### Calculated values of Young's modulus, bulk modulus and mean nearest-neighbour distance for crystals that contain tin

Listed below are the Young's modulus, bulk modulus and mean nearest-neighbour distance of 10 crystals that contain tin, each computed at the PBE level with the unnamed code.

```
crystal             Young's modulus (GPa)  bulk modulus (GPa)  mean nearest-neighbour distance (Å)
HfSiGeSnO8 (Cmm2)                   289.2               212.4                               1.8835
Hf2SiSnO8 (Imm2)                    244.3               198.4                               1.9277
GeSn3O8 (P2/m)                      230.9               179.5                               2.0107
Zr3Sn3N8 (Imm2)                     206.8               175.9                               2.1334
KLaZrSnO6 (I4/mmm)                  210.3               151.3                               2.2184
NiRuSiSn (Pmn2_1)                   156.9               139.7                               2.4146
Hf3Sn3N8 (P-6)                       69.8               116.7                               2.0484
AgPtSn2 (P-3m1)                      62.5                78.6                               2.7864
CuAuSn2 (P-6m2)                      71.8                75.3                               2.6832
ZnSnPF (P4/mmm)                      49.8                46.8                               2.3806
```

The mean nearest-neighbour distance ranged from 1.8835 Å for HfSiGeSnO8 to 2.7864 Å for AgPtSn2. In most cases, a higher bulk modulus was accompanied by a smaller mean nearest-neighbour distance. The trend was broken by KLaZrSnO6 and Hf3Sn3N8: although the bulk modulus was higher for KLaZrSnO6 (151.3 GPa) than for Hf3Sn3N8 (116.7 GPa), the mean nearest-neighbour distance of KLaZrSnO6 was larger, at 2.2184 Å against 2.0484 Å.